Listed below are 18 crystals that contain germanium with their electronic permittivity, band gap and minimum optical phonon frequency. The values were calculated in VASP 6.6.1 at the PBE level.

| crystal | structure | electronic relative permittivity | band gap (eV) | min. optical phonon at Γ (cm⁻¹) |
|---|---|---|---|---|
| ZrTiGe2O6 | Fm-3m | 9.010 | 1.63 | -249.2 |
| HfGeO3 | cubic perovskite | 8.175 | 1.44 | -222.3 |
| Cs2GeCl6 | Fm-3m | 2.730 | 2.21 | 43.5 |
| Cs2GeF6 | Fm-3m | 2.018 | 6.00 | 55.5 |
| SiGe3O8 | C2 | 2.709 | 3.60 | 67.1 |
| Ti2GeO6 | C2 | 3.342 | 3.70 | 75.1 |
| In2SiGeO7 | Cm | 3.700 | 2.24 | 95.9 |
| MgGeP2 | I-42d | 9.544 | 1.49 | 106.0 |
| Mg4SiGeO8 | P3m1 | 2.981 | 3.81 | 135.0 |
| ZrGeO4 | P4/nbm | 5.119 | 3.47 | 138.3 |
| Si5GeSnC5 | R3 | 9.393 | 1.60 | 139.7 |
| SiGe5N8 | F-43m | 6.693 | 1.91 | 140.3 |
| TiGeO4 | Pnc2 | 6.012 | 2.38 | 147.0 |
| MgGeN2 | Pna2_1 | 5.032 | 2.64 | 158.8 |
| SiGe3O8 | P2 | 4.345 | 2.16 | 187.6 |
| Si2GeN4 | I-42d | 5.049 | 3.11 | 201.4 |
| Si2GeN4 | R3m | 5.792 | 2.54 | 212.2 |
| LiGeBO4 | I-4 | 3.030 | 4.49 | 231.1 |

Crystals with a larger band gap mostly had a lower electronic permittivity. One counterexample was ZrGeO4, whose band gap of 3.47 eV was larger than that of Cs2GeCl6, at 2.21 eV. Its electronic permittivity, 5.119, was nevertheless higher than the 2.730 found for Cs2GeCl6. A negative frequency in the following table was the record of an imaginary phonon mode. Such a mode showed that the structure could not remain stable in the form that was computed.